Crystals that contain titanium, with calculated effective electron mass and minimum direct gap

The table below lists effective electron mass and minimum direct gap for 7 crystals that contain titanium, calculated with PBEsol+U in SIESTA 5.4.2. Structural relaxation had been carried out earlier with r2SCAN, not with the method of these calculations. The column for mean atomic mass is obtained from the formula of each crystal and not from the calculations.

\begin{tabular}{lrrrr}
\hline
crystal & structure & electron mass (mₑ) & mean atomic mass (u) & minimum direct gap (eV) \\
\hline
BaSr2Ti3O9 & P-3m1 & 0.61 & 40.0 & 2.37 \\
TiO2 & C2/m & 2.55 & 26.6 & 3.33 \\
Mg4HfTiS8 & P222\_1 & 0.92 & 41.4 & 1.23 \\
BaSrTi2O6 & P4/mmm & 0.60 & 41.7 & 2.13 \\
HfTiSe4 & P2\_1/m & 0.40 & 90.4 & 0.66 \\
HfTiS4 & P2\_1/m & 0.43 & 59.1 & 0.86 \\
Ba3Ti2SnO9 & P4/mmm & 0.50 & 51.4 & 2.37 \\
\hline
\end{tabular}

The minimum direct gap ranges from 0.66 eV for HfTiSe4 to 3.33 eV for TiO2. As a tendency, the crystals whose minimum direct gap is larger show a lower mean atomic mass. Against the tendency, Ba3Ti2SnO9 shows a larger minimum direct gap than Mg4HfTiS8 (2.37 eV against 1.23 eV) together with a higher mean atomic mass (51.4 u against 41.4 u).